## Calculated electronic permittivity, birefringence and density for crystals that contain zinc

We calculated electronic permittivity, birefringence and density for 8 crystals that contain zinc. The method was r2SCAN and the program was the unnamed code. The results are collected in the table below.

| crystal | electronic relative permittivity | birefringence, extraordinary less ordinary index | density (g/cm³) |
|---|---|---|---|
| ZnBeTe2 (P-4m2) | 7.35 | 0.0160 | 5.359 |
| ZnBe3Te4 (P-43m) | 7.12 | 0.0000 | 5.195 |
| ScZnGaO4 (R3m) | 4.04 | -0.0302 | 5.141 |
| Zn6SeS5 (P31m) | 5.54 | 0.0246 | 4.351 |
| ZnS (P6_3mc) | 5.41 | 0.0120 | 4.133 |
| ZnS (wurtzite) | 5.38 | 0.0235 | 4.130 |
| CaZnC2O6 (R-3) | 2.90 | -0.1996 | 3.498 |
| MgZnS2 (R3m) | 4.54 | -0.0381 | 3.029 |

The density is highest for ZnBeTe2 (5.359 g/cm³) and lowest for MgZnS2 (3.029 g/cm³). Sorting the rows by electronic permittivity reveals a pattern. Crystals whose electronic permittivity is higher tend to have a density that is higher, though not in every case.

The tendency does not hold everywhere. Take ZnS (P6_3mc) and ScZnGaO4. The electronic permittivity of ZnS (P6_3mc) is 5.41 and that of ScZnGaO4 is 4.04, so ZnS (P6_3mc) has the higher electronic permittivity. Even so, the density of ZnS (P6_3mc) is lower than that of ScZnGaO4, 4.133 g/cm³ compared with 5.141 g/cm³. Averaged over the 4 crystals that contain sulfur, the density is 3.911 g/cm³. Averaged over all other crystals, it is 4.798 g/cm³.